Calculated maximum gap near the Fermi level, outward shift of the neighbours, defect formation energy and maximum shift of a host atom of point defects in crystals that contain germanium

The table below lists the maximum gap near the Fermi level, outward shift of the neighbours, defect formation energy and maximum shift of a host atom of 8 point defects in crystals that contain germanium. I calculate all values with PBEsol in VASP 6.6.1.

```
crystal     crystal structure                                               defect  max. gap near the Fermi level (eV)  mean outward shift of neighbours (Å)  defect formation energy (eV)  max. shift of a host atom (Å)
SiGeO4                   Pmmm  O vacancy (next to 1 Ge and 2 Si), cell of 35 atoms                                 3.0                                 -0.18                           4.8                           0.72
SiGeSn2O8                 I-4    Ge-on-Sn antisite (4-fold site), cell of 24 atoms                                 1.3                                 -0.16                           1.1                           0.23
Si5Ge                   I-4m2                  Si-on-Ge antisite, cell of 30 atoms                                 0.5                                 -0.03                           0.0                           0.03
MgZnGe2O6                  R3                  Mg-on-Zn antisite, cell of 40 atoms                                 3.2                                 -0.01                          -2.9                           0.02
Si3Ge3N8                  P-6                  Ge-on-Si antisite, cell of 28 atoms                                 3.2                                  0.08                           2.5                           0.09
SiGe3Sn2N8               C2/m           Ge vacancy (6-fold site), cell of 27 atoms                                 0.6                                  0.09                           6.9                           0.25
Zn4SiGeO8                 I-4                  Ge-on-Zn antisite, cell of 28 atoms                                 1.4                                  0.12                           1.9                           0.47
Ge2SiN4                  Imma           Ge vacancy (4-fold site), cell of 27 atoms                                 1.8                                  0.26                           7.7                           0.42
```

Here the maximum shift of a host atom and the maximum gap near the Fermi level seem unrelated, at least in any way the table makes clear.

The defects are neutral, and their energies refer to atoms exchanged with the pure elements.